Elastic constant C13, density of states near the Fermi level and elastic constant C12 in a set of crystals that contain ruthenium

For 6 crystals that contain ruthenium the calculated elastic constant C13, density of states near the Fermi level and elastic constant C12 are given below. The calculations used PBEsol and were run in the unnamed plane-wave code.

| crystal | structure | C13 (GPa) | DOS within 0.2 eV of the Fermi level (states/eV per atom) | C12 (GPa) |
|---|---|---|---|---|
| RuMo | P4/mmm | 244.2 | 1.1 | 128 |
| NbVRuC | P-6m2 | 170.5 | 0.7 | 202 |
| TiRuGe | P-62m | 157.4 | 0.6 | 150 |
| Nb2RuMo | P4/mmm | 149.7 | 0.5 | 169 |
| Ti5Ru3 | P4/mmm | 115.5 | 0.7 | 102 |
| ThRu2Sn2 | I4/mmm | 105.5 | 0.5 | 153 |

On the whole, the density of states near the Fermi level rises with the elastic constant C13: where the elastic constant C13 is higher, the density of states near the Fermi level is mostly higher too. Compare TiRuGe and Ti5Ru3: elastic constant C13 157.4 GPa and 115.5 GPa, density of states near the Fermi level 0.6 states/eV per atom and 0.7 states/eV per atom. Here the crystal with the higher elastic constant C13 has the lower density of states near the Fermi level, against the trend.